**Point defects in crystals that contain lithium: density of states near the Fermi level, change in volume per atom, substitution energy and distance to the site's neighbours**

The rows hold 8 point defects in crystals that contain lithium. Their density of states near the Fermi level, change in volume per atom, substitution energy and distance to the site's neighbours are calculated values, obtained with PBEsol in VASP.

| crystal | crystal structure | defect | DOS within 0.4 eV of the Fermi level (states/eV per atom) | change in volume (%) | substitution energy (eV) | mean distance to neighbours (Å) |
|---|---|---|---|---|---|---|
| Li2AgP | P6_3/mmc | Mn-doped, cell of 24 atoms | 0.196 | -1.42 | 0.8 | 2.65 |
| LiBi | P4/mmm | Ge-doped, cell of 32 atoms | 0.335 | -1.93 | 0.6 | 3.09 |
| Li2AlAg | F-43m | Zn-doped, cell of 32 atoms | 0.332 | -0.20 | 0.2 | 2.68 |
| Li2CdAu | Heusler | Ag-doped, cell of 32 atoms | 0.285 | -0.81 | 0.2 | 2.65 |
| LiMg7 | P-6m2 | Zn-doped, cell of 32 atoms | 0.385 | -1.62 | 0.0 | 3.10 |
| LiVO2 | P4/mmm | Mg-doped, cell of 32 atoms | 0.520 | 2.28 | -0.1 | 2.02 |
| Li6Tl5Cd | P3m1 | Sn-doped, cell of 36 atoms | 0.335 | -0.21 | -0.3 | 3.13 |
| NaLi6Sc | R-3m | Ga-doped, cell of 32 atoms | 0.725 | -1.55 | -1.6 | 2.83 |

At the top for density of states near the Fermi level stands Ga-doped NaLi6Sc, with 0.725 states/eV per atom. At the bottom stands Mn-doped Li2AgP, with 0.196 states/eV per atom. Sort the rows by substitution energy, and the density of states near the Fermi level mostly falls. One exception is Ge-doped LiBi. Its substitution energy is higher than that of Zn-doped Li2AlAg, 0.6 eV against 0.2 eV. Yet its density of states near the Fermi level is higher, 0.335 states/eV per atom against 0.332 states/eV per atom. All defects here carry no charge. Energies refer to atoms exchanged with the pure elements.